For 8 point defects in crystals that contain oxygen, we calculated gap between filled and empty levels and maximum atomic spin moment with PBEsol in SIESTA. The results are in the table. The relaxed structures come from r2SCAN.

```
crystal,crystal structure,defect,gap between filled and empty levels (eV),max. spin moment of an atom (μB)
Zn2CdO3,Cm,8.33% Mn,0.000,4.349
ZnO,wurtzite,"Pd-doped, cell of 36 atoms",0.000,1.195
ZrHfO4,P-4m2,"Zr vacancy, cell of 23 atoms",0.204,0.726
SiO2,P3_221,"N-doped, cell of 27 atoms",0.720,0.705
HfWO5,Cc,"Ta-doped, cell of 28 atoms",0.219,0.522
Lu2TaNbO8,P2,"Lu vacancy (site 2 of 2), cell of 23 atoms",0.159,0.507
MoPO5,P4/n,"P vacancy, cell of 27 atoms",0.000,0.138
Ba2LaNbO6,C2/m,25% Sn,0.000,0.078
```

There is no clear trend between gap between filled and empty levels and maximum atomic spin moment among these crystals.